Formation energy, lattice parameter c and elastic constant C11 across crystals of space group R3c

Calculations with MACE-MPA-0+D3(BJ) in MACE supplied the formation energy, lattice parameter c and elastic constant C11 for the 9 crystals of space group R3c listed here.

```json
[
  {"crystal": "AlInO3", "formation energy (eV/atom)": -2.484, "c (Å)": 13.40, "C11 (GPa)": 361},
  {"crystal": "ScGaO3", "formation energy (eV/atom)": -2.891, "c (Å)": 13.81, "C11 (GPa)": 319},
  {"crystal": "LiTaO3", "formation energy (eV/atom)": -2.926, "c (Å)": 13.84, "C11 (GPa)": 235},
  {"crystal": "GaInO3", "formation energy (eV/atom)": -1.922, "c (Å)": 13.91, "C11 (GPa)": 309},
  {"crystal": "NaBiO3", "formation energy (eV/atom)": -1.349, "c (Å)": 14.26, "C11 (GPa)": 167},
  {"crystal": "HfZnO3", "formation energy (eV/atom)": -2.843, "c (Å)": 14.29, "C11 (GPa)": 235},
  {"crystal": "NbCuS3", "formation energy (eV/atom)": -0.629, "c (Å)": 16.61, "C11 (GPa)": 58},
  {"crystal": "NaNbS3", "formation energy (eV/atom)": -0.955, "c (Å)": 16.86, "C11 (GPa)": 80},
  {"crystal": "LiNbS3", "formation energy (eV/atom)": -0.999, "c (Å)": 17.06, "C11 (GPa)": 85}
]
```

Crystals with a larger lattice parameter c tend, on the whole, to have a lower elastic constant C11. The trend fails for LiNbS3 against NbCuS3: LiNbS3 leads in lattice parameter c (17.06 Å against 16.61 Å), but its elastic constant C11 is higher (85 GPa against 58 GPa). Separating out the 3 crystals that contain niobium gives an average elastic constant C11 of 74 GPa for this group and 271 GPa for all others.